**Crystals that contain vanadium: calculated maximum atomic spin moment and formation energy**

What follows is a table of 10 crystals that contain vanadium together with their maximum atomic spin moment and formation energy, each value calculated with PBE+D3(BJ) in GPAW. Some of these crystals exist only on paper, and calculations like these cannot show whether all of them can be made.

| crystal | max. spin moment of an atom (μB) | formation energy (eV/atom) |
|---|---|---|
| VReS4 (P-3m1) | 0.5 | -0.712 |
| TiVTe4 (P2/m) | 1.2 | -0.501 |
| ScVAs2I2 (Cm) | 1.5 | -0.657 |
| Zr2VSe4S2 (C2/m) | 1.1 | -1.170 |
| VBiSe2S2 (P3m1) | 0.8 | -0.309 |
| NbVW2S8 (P3m1) | 0.8 | -1.016 |
| VSnTe2S2 (P-6m2) | 0.8 | -0.295 |
| ZrHfV2S8 (P2/m) | 1.0 | -1.261 |
| TiVSe3S (Pm) | 0.9 | -0.964 |
| V2Mo2Se3S5 (P3m1) | 0.8 | -0.887 |

The formation energy gives little indication of the maximum atomic spin moment here, since the two do not follow each other in any clear way.